### Calculation of density, maximum zone-centre phonon frequency without LO shift and minimum optical phonon frequency for crystals of space group P4/mmm

Below, 12 crystals of space group P4/mmm are listed together with their density, maximum zone-centre phonon frequency without LO shift and minimum optical phonon frequency, which were obtained from SevenNet-l3i5 calculations in SevenNet.

```
crystal     density (g/cm³)  max. phonon at Γ, no LO shift (cm⁻¹)  min. optical phonon at Γ (cm⁻¹)
RbRu2SbO6               6.7                                645.64                             -183
ScGaN2                  5.5                                512.84                              -66
NaYPb2O6                6.9                                598.15                             -146
TaAl                   10.3                                266.03                              235
NbAl                    5.9                                256.22                              255
Ba2InSbO6               6.7                                658.75                               80
TiAl5CoMo               4.7                                373.05                              -43
SrSiB12                 2.8                               1230.65                             -259
ZnAlW2                 12.6                                284.41                               81
Ba2SrHf3O9              7.9                                747.99                               33
NaBi                    6.6                                122.02                               76
VAl                     4.5                                307.28                              236
```

A tendency is seen for the maximum zone-centre phonon frequency without LO shift to fall as the minimum optical phonon frequency rises: a higher minimum optical phonon frequency mostly goes with a lower maximum zone-centre phonon frequency without LO shift. Against the trend, a higher minimum optical phonon frequency is found for VAl than for NaBi (236 cm⁻¹ and 76 cm⁻¹), whereas the maximum zone-centre phonon frequency without LO shift of VAl is higher: 307.28 cm⁻¹, compared with 122.02 cm⁻¹.

The lowest minimum optical phonon frequency was calculated for SrSiB12 and the highest for NbAl, with values of -259 cm⁻¹ and 255 cm⁻¹ respectively. The mean minimum optical phonon frequency is 153 cm⁻¹ for the 5 crystals that contain aluminium and -66 cm⁻¹ for all others. The minimum optical phonon frequency does not change in one direction along the series VAl 236 cm⁻¹, NbAl 255 cm⁻¹, TaAl 235 cm⁻¹, in which a single element is replaced by the next one down its group.

A negative entry in the phonon frequency table is to be read as an imaginary frequency, and its presence shows that the structure is unstable in this form.